This table covers 11 crystals of space group Fmm2. Its columns give the formation energy, volume per atom and density. The numbers come from PBE calculations run in VASP.

```
crystal,formation energy (eV/atom),volume per atom (Å³),density (g/cm³)
W3GePb5,0.88,22.1,13.9
Rb3NaH4,-0.13,24.9,2.4
Al2Ga2Sb3As,-0.21,28.4,4.6
W3Si5Ge,-0.25,14.0,10.1
Ga2Ag2TeSe3,-0.37,27.1,5.5
Ta2V2C3N,-0.37,10.4,10.3
In2Ag2TeSe3,-0.38,30.4,5.5
Nb2W2C3N,-0.38,10.9,11.5
K2Sr8Si3S5,-0.98,30.6,3.1
Cs2Ag2I3Cl3,-0.98,37.7,4.3
Ta5V3N8,-1.12,10.2,11.9
```

The volume per atom is largest for Cs2Ag2I3Cl3. Its value is 37.7 Å³. The volume per atom is smallest for Ta5V3N8. Its value is 10.2 Å³. A pattern appears when we sort by volume per atom. As the volume per atom becomes larger, the density mostly becomes lower. Some crystals may break the pattern.

Take W3GePb5 and Ta2V2C3N as a counterexample. Their volume per atom values are 22.1 Å³ and 10.4 Å³. Their density values are 13.9 g/cm³ and 10.3 g/cm³. So W3GePb5 has the larger volume per atom, but its density is higher. At first this result may look odd. The crystal W3GePb5 has the larger volume per atom, but it is denser than Ta2V2C3N. The explanation is the mean atomic mass: 184 u for W3GePb5 and 64 u for Ta2V2C3N. Density is mean atomic mass over volume per atom. So the heavier atoms of W3GePb5 account for its higher density. In2Ag2TeSe3 and Rb3NaH4 give a further exception. Look first at the volume per atom. In2Ag2TeSe3 has 30.4 Å³, and Rb3NaH4 has 24.9 Å³. Now look at the density. In2Ag2TeSe3 has 5.5 g/cm³, and Rb3NaH4 has 2.4 g/cm³. So the density of In2Ag2TeSe3 is higher, even though its volume per atom is larger. The crystal In2Ag2TeSe3 has the larger volume per atom. Even so, it is the denser of the two. The reason is its heavier atoms. Their mean mass is 101 u, against 35 u for Rb3NaH4. Density is mean atomic mass divided by volume per atom, so the heavier atoms decide it. Take the 3 crystals that contain nitrogen. Their volume per atom averages 10.5 Å³. The other crystals average 26.9 Å³.